For 15 crystals of space group P-6m2, the density, mean nearest-neighbour distance and density of states near the Fermi level given here were computed with r2SCAN, using VASP. Unlike the other columns, the mean atomic mass comes from the formula alone and not from the calculations.

| crystal | mean atomic mass (u) | density (g/cm³) | mean nearest-neighbour distance (Å) | DOS within 0.2 eV of the Fermi level (states/eV per atom) |
|---|---|---|---|---|
| Pt4GePb | 176.7 | 17.34 | 2.668 | 0.56 |
| Pt3Ru5 | 136.3 | 15.87 | 2.652 | 1.08 |
| InAg2Au | 131.9 | 11.63 | 2.914 | 0.25 |
| Mn6NiIr | 72.6 | 11.02 | 2.402 | 0.76 |
| Cu7Ir | 79.6 | 10.03 | 2.368 | 0.41 |
| InCu4Bi | 96.3 | 9.60 | 2.554 | 0.30 |
| NbMo3N4 | 54.6 | 8.89 | 2.184 | 0.33 |
| TiAlWC | 67.7 | 8.40 | 2.280 | 0.55 |
| LaGaNi4 | 73.9 | 8.34 | 2.511 | 0.60 |
| AlCu7 | 59.0 | 8.31 | 2.547 | 0.24 |
| Ge2PbC | 91.1 | 7.18 | 2.190 | 0.09 |
| Cd3BiAs2N | 101.4 | 6.36 | 2.468 | 0.16 |
| Na2TaZnO4 | 44.5 | 5.39 | 2.022 | 0.12 |
| Zn2PBr | 60.4 | 4.57 | 2.495 | 0.12 |
| BeSiN2 | 16.3 | 2.84 | 1.678 | 0.07 |

There is a broad tendency for the density of states near the Fermi level to follow the density, so that a higher density mostly comes with a higher density of states near the Fermi level. Not every pair follows it, however. For InAg2Au the density is 11.63 g/cm³ and for LaGaNi4 it is 8.34 g/cm³, so InAg2Au has the higher density, but its density of states near the Fermi level of 0.25 states/eV per atom is lower than the 0.60 states/eV per atom found for LaGaNi4. No crystal here exceeds Pt3Ru5 in density of states near the Fermi level, and none falls below BeSiN2, whose value of 0.07 states/eV per atom compares with 1.08 states/eV per atom for Pt3Ru5.